## Calculated density and volume per atom of crystals that contain potassium

We calculated the density and volume per atom of 6 crystals that contain potassium with SevenNet-l3i5, using SevenNet, and collected the results in the table below. The mean atomic mass is not a calculated result. It follows directly from the formula.

| crystal | density (g/cm³) | volume per atom (Å³) | mean atomic mass (u) |
|---|---|---|---|
| KYMn2O6 (P-6m2) | 4.498 | 12.3 | 33 |
| KBi2 (cubic Laves) | 6.850 | 36.9 | 152 |
| KLiTe (P4/nmm) | 3.160 | 30.4 | 58 |
| KBiO3 (cubic perovskite) | 6.256 | 15.7 | 59 |
| K2Zn6O7 (P4_2/mnm) | 4.708 | 13.7 | 39 |
| KBe2BBr2O3 (R32) | 2.761 | 18.4 | 31 |

The density is highest for KBi2 (6.850 g/cm³) and lowest for KBe2BBr2O3 (2.761 g/cm³). There is a tendency for a higher density to come with a higher mean atomic mass, with some exceptions. For KYMn2O6 against KLiTe it works the other way: the higher density belongs to KYMn2O6 (4.498 g/cm³ against 3.160 g/cm³), but the mean atomic mass of KYMn2O6 is lower (33 u against 58 u). Why is KLiTe less dense than KYMn2O6 when its atoms are heavier? Each atom in KLiTe has 30.4 Å³ to itself, against 12.3 Å³ in KYMn2O6, and that larger volume wins out.